This data set lists the mean nearest-neighbour distance, surface energy and work function of 7 films with (11-20) faces, all calculated with PBE in CP2K 2026.2.

| crystal | crystal structure | film | mean nearest-neighbour distance (Å) | surface energy (J/m²) | work function (eV) |
|---|---|---|---|---|---|
| SiGe2Pb(11-20) | P3m1 | 6.3 Å | 2.5293 | 0.627 | 4.63 |
| TlSbTe2(11-20) | R-3m | 11.2 Å | 3.0988 | 0.306 | 4.27 |
| IrRu(11-20) | WC type | 5.4 Å | 2.5783 | 3.331 | 4.79 |
| TiCuO2(11-20) | R-3m | 5.8 Å | 1.9211 | 1.026 | 3.32 |
| NbN(11-20) | WC type | 7.3 Å | 2.1578 | 2.844 | 4.03 |
| WN(11-20) | WC type | 7.1 Å | 2.1321 | 1.823 | 4.55 |
| NbSiGeC(11-20) | P3m1 | 7.3 Å | 2.1068 | 0.992 | 3.73 |

The mean nearest-neighbour distance is largest for TlSbTe2(11-20), with 3.0988 Å, and smallest for TiCuO2(11-20), with 1.9211 Å. As a rule, though not without exceptions, the crystals whose mean nearest-neighbour distance is larger are also those whose work function is larger. Set against SiGe2Pb(11-20), TlSbTe2(11-20) breaks the pattern: with 3.0988 Å its mean nearest-neighbour distance is larger than the 2.5293 Å of SiGe2Pb(11-20), but with 4.27 eV its work function is smaller than the 4.63 eV of SiGe2Pb(11-20).